### Films that contain oxygen and their calculated ionisation energy, mean nearest-neighbour distance and minimum direct gap

Listed below are the ionisation energy, mean nearest-neighbour distance and minimum direct gap of 7 films that contain oxygen. The values were calculated with the unnamed plane-wave code at the r2SCAN level.

| crystal | crystal structure | film | ionisation energy (eV) | mean nearest-neighbour distance (Å) | minimum direct gap (eV) |
|---|---|---|---|---|---|
| CaSO4(100) | Cmcm | 10.5 Å | 7.751 | 1.62 | 6.54 |
| SiGeO4(100) | C2/m | 13.1 Å | 6.621 | 1.78 | 1.36 |
| Y2ScAlO6(11-20) | P-6m2 | 5.3 Å | 5.033 | 1.96 | 3.49 |
| NaCoO2(11-20) | R-3m | 7.2 Å | 3.622 | 1.97 | 0.47 |
| ScInO3(11-20) | R3c | 5.5 Å | 6.729 | 2.03 | 2.51 |
| Sc2O3(100) | C2/m | 11.3 Å | 6.795 | 2.04 | 4.26 |
| SnPb3O6(11-20) | R-3 | 11.9 Å | 5.452 | 2.11 | 1.16 |

Among the crystals listed, CaSO4(100) exhibits the highest ionisation energy, at 7.751 eV, while NaCoO2(11-20) exhibits the lowest, at 3.622 eV. In most cases, the ionisation energy is higher where the minimum direct gap is larger. This tendency is not followed by Y2ScAlO6(11-20) and SiGeO4(100). Although the minimum direct gap of Y2ScAlO6(11-20) is larger (3.49 eV against 1.36 eV), its ionisation energy of 5.033 eV is lower than the 6.621 eV of SiGeO4(100).